### Maximum gap near the Fermi level and maximum atomic spin moment of selected point defects in crystals that contain oxygen

Below, 9 point defects in crystals that contain oxygen with their maximum gap near the Fermi level and maximum atomic spin moment, each value calculated at the LDA+U level in VASP 6.6.1. Geometries come from an earlier relaxation with r2SCAN.

| crystal | crystal structure | defect | max. gap near the Fermi level (eV) | max. spin moment of an atom (μB) |
|---|---|---|---|---|
| GeO2 | P4_12_12 | Ag-doped, cell of 24 atoms | 1.6 | 0.170 |
| CaWO4 | I4_1/a | Ti-doped, cell of 24 atoms | 3.5 | 0.463 |
| SrBi2O6 | P-31m | Ti-doped, cell of 27 atoms | 1.3 | 0.123 |
| MgO | rock salt | Ni-doped, cell of 54 atoms | 3.5 | 1.694 |
| MgZn2O3 | P3m1 | N-doped, cell of 24 atoms | 1.3 | 0.478 |
| Cu2GeO4 | I4_1/amd | Si-doped, cell of 28 atoms | 0.8 | 0.645 |
| MnCO3 | R-3c | Mn vacancy, cell of 39 atoms | 2.5 | 4.613 |
| CaCu2O2 | I4_1/amd | 12.5% Co | 1.4 | 2.010 |
| SrTiO3 | cubic perovskite | Mn-doped, cell of 40 atoms | 1.3 | 2.893 |

Sorted by maximum gap near the Fermi level, the maximum atomic spin moment values are scattered without a clear pattern.